### A table of volume per atom and transverse speed of sound for crystals of space group Fm-3m

Listed below are 12 crystals of space group Fm-3m with their volume per atom and transverse speed of sound, each worked out in GPAW with r2SCAN.

```
crystal	volume per atom (Å³)	transverse speed of sound (km/s)
Cs2AgBiBr6	36.569	1.415
Cd6Mo	21.361	2.113
Cs2AgAsBr6	33.062	1.601
Ta3Fe	15.981	2.100
Li6MnCl8	18.250	2.971
K2PtCl6	25.677	1.697
Li3In	18.458	2.236
Li6CdCl8	18.643	2.747
LiPd7	14.706	2.127
TaFe3	13.074	2.474
Rb2NaYCl6	29.933	2.124
Rb2PtI6	41.015	1.077
```

No crystal here goes above the transverse speed of sound of Li6MnCl8, which is 2.971 km/s, or below that of Rb2PtI6, which is 1.077 km/s. The transverse speed of sound and the volume per atom mostly pull in opposite directions here: a higher transverse speed of sound usually comes with a smaller volume per atom. Not every crystal fits, though. Li6CdCl8 has a higher transverse speed of sound than Ta3Fe (2.747 km/s against 2.100 km/s), yet a larger volume per atom (18.643 Å³ against 15.981 Å³). Li6MnCl8 is a further exception. Its transverse speed of sound is higher than that of LiPd7 (2.971 km/s against 2.127 km/s), yet its volume per atom is larger than that of LiPd7 (18.250 Å³ against 14.706 Å³). The mean transverse speed of sound is 2.520 km/s among the 4 crystals that contain lithium, compared with 1.825 km/s among the rest. Compare LiPd7 with Rb2NaYCl6: the transverse speed of sound is almost equal, 2.127 km/s against 2.124 km/s, while the volume per atom is 14.706 Å³ against 29.933 Å³.